The table lists maximum zone-centre phonon frequency without LO shift, volume per atom and minimum optical phonon frequency for 6 crystals that contain hafnium. All values are calculated with SevenNet-l3i5 in SevenNet 0.13.0.

```
crystal             max. phonon at Γ, no LO shift (cm⁻¹)  volume per atom (Å³)  min. optical phonon at Γ (cm⁻¹)
HfVMo2 (P2/m)                                        237                  16.6                            96.09
HfTi4Nb5Si6 (Amm2)                                   390                  15.9                            72.08
ZrHf2TaN4 (I-4m2)                                    514                  11.6                            80.04
Hf4TiC5 (R-3m)                                       699                  12.1                            78.00
SrHfAl2O6 (I-42m)                                    729                  10.3                          -211.52
HfCr2CN2 (I4/mmm)                                    766                  10.3                           112.93
```

On the whole, the larger the volume per atom, the lower the maximum zone-centre phonon frequency without LO shift. Against the trend, Hf4TiC5 has a larger volume per atom than ZrHf2TaN4, 12.1 Å³ against 11.6 Å³, while its maximum zone-centre phonon frequency without LO shift of 699 cm⁻¹ is higher than the 514 cm⁻¹ of ZrHf2TaN4.

Phonon frequencies listed as negative are imaginary. Where they occur, the structure is not stable in this form.